## Calculated band gap and effective hole mass of crystals that contain zinc

For 16 crystals that contain zinc, the band gap and effective hole mass listed here were obtained from calculations with GLLB-SC, carried out in GPAW. All structures used here were first relaxed with r2SCAN. The values of mean atomic mass are taken from the formula of each crystal and were not calculated.

| crystal | structure | band gap (eV) | hole mass (mₑ) | mean atomic mass (u) |
|---|---|---|---|---|
| Mg2Zn2Cd4Te5Se3 | Pm | 1.5 | 0.31 | 94 |
| Mg3Zn3Cd2Te8 | Cmm2 | 2.5 | 0.33 | 95 |
| ZnCd3TeSe3 | Amm2 | 1.3 | 0.24 | 96 |
| MgZnHgS3 | P3m1 | 2.0 | 0.49 | 64 |
| Zn3HgSe4 | P3m1 | 0.9 | 0.26 | 89 |
| Zn4SeS3 | Cm | 3.1 | 0.40 | 55 |
| ZnTe | zinc blende | 2.0 | 0.21 | 96 |
| Zn2CdHgTe4 | Cm | 0.8 | 0.14 | 119 |
| ZnGa2Se4 | I-4 | 2.6 | 0.35 | 74 |
| Zn5SnTe6 | P3m1 | 1.0 | 0.37 | 101 |
| Mg2ZnO3 | P-3m1 | 5.7 | 1.24 | 27 |
| Zn3SeS2 | P3m1 | 2.6 | 0.43 | 57 |
| BaSrZnP2 | Cmc2_1 | 1.6 | 0.40 | 70 |
| ZnCd3Te2Se2 | P3m1 | 0.8 | 0.26 | 102 |
| Zn2CdSe3 | P3m1 | 1.7 | 0.35 | 80 |
| ZnCd3Te4 | Pm | 1.4 | 0.26 | 114 |

As a rule, the mean atomic mass and the effective hole mass move in opposite directions in this table, although individual crystals may depart from this. Compare Zn5SnTe6 and Zn3HgSe4: the mean atomic mass is higher for Zn5SnTe6 (101 u against 89 u), whereas the effective hole mass of Zn5SnTe6 is larger (0.37 mₑ against 0.26 mₑ). This does not follow the tendency. Of the crystals in the table, Mg2ZnO3 has the largest effective hole mass, at 1.24 mₑ, and Zn2CdHgTe4 the smallest, at 0.14 mₑ.